### Density of states near the Fermi level and work function in a set of films that contain ruthenium

Here I report calculated density of states near the Fermi level and work function for 13 films that contain ruthenium. All values come from r2SCAN calculations carried out in VASP. All structures were relaxed with PBEsol prior to the calculations reported here.

```
crystal          crystal structure    film  DOS within 0.2 eV of the Fermi level (states/eV per atom)  work function (eV)
RuO2(100)                 P4_2/mnm  11.2 Å                                                        0.5               5.814
VRuO4(010)                  P2_1/c   9.5 Å                                                        0.6               5.564
RhRu5(100)                    C2/m  19.6 Å                                                        1.1               5.170
NiRuSi4(101)                P4/mmm   9.5 Å                                                        0.5               5.117
CoRu3(001)                    C2/m   4.6 Å                                                        1.4               4.894
Al4CoPtRu2(110)             P4/mmm   8.4 Å                                                        0.5               4.868
Al2RhRu(110)                P4/mmm   4.2 Å                                                        0.8               4.791
Ru2SiGe(110)                P4/mmm   6.3 Å                                                        0.5               4.788
TiCuRuW(110)                  P4mm   6.6 Å                                                        0.9               4.769
NiPtRu2(010)                    Cm   8.0 Å                                                        1.4               4.680
TiRu2W(110)                 P4/mmm   8.4 Å                                                        0.8               4.677
Al2Ru(10-10)             CdI2 type   4.9 Å                                                        0.6               4.468
LaRu2Si2(100)               I4/mmm   8.4 Å                                                        0.7               4.218
```

I find the largest work function for RuO2(100) and the smallest for LaRu2Si2(100), at 5.814 eV and 4.218 eV respectively. The work function does not follow the density of states near the Fermi level in any clear way here.